### A table of maximum atomic spin moments for crystals with the spinel structure

For 12 crystals with the spinel structure, the maximum atomic spin moments were calculated with HSE06 in the unnamed code, and the results are collected below. The crystal structures had been relaxed beforehand with a different method, PBEsol. Unlike the other columns, the mean atomic mass is not calculated but taken from the chemical formula.

```
crystal  mean atomic mass (u)  max. spin moment of an atom (μB)
FeAl2O4                 24.83                             3.315
Al2CuO4                 25.93                             0.660
MgTi2O4                 26.29                             0.649
MgFe2O4                 28.57                             4.056
TiFe2O4                 31.94                             3.443
Cr2NiO4                 32.38                             2.435
TiCo2O4                 32.82                             2.639
ZnNi2O4                 35.25                             1.143
Ga2CuO4                 38.14                             0.641
MnIn2O4                 49.80                             4.105
In2CuO4                 51.03                             0.624
In2FeS4                 59.10                             3.393
```

Knowing the maximum atomic spin moment of one of these crystals tells us little about its mean atomic mass. Among these crystals, In2CuO4 has the smallest maximum atomic spin moment, 0.624 μB, and MnIn2O4 the largest, 4.105 μB. For TiFe2O4 and In2FeS4, the maximum atomic spin moments nearly agree at 3.443 μB and 3.393 μB, while the mean atomic masses, 31.94 u and 59.10 u, are clearly apart. Going down the group in the series Al2CuO4 0.660 μB, Ga2CuO4 0.641 μB, In2CuO4 0.624 μB, the maximum atomic spin moment decreases steadily.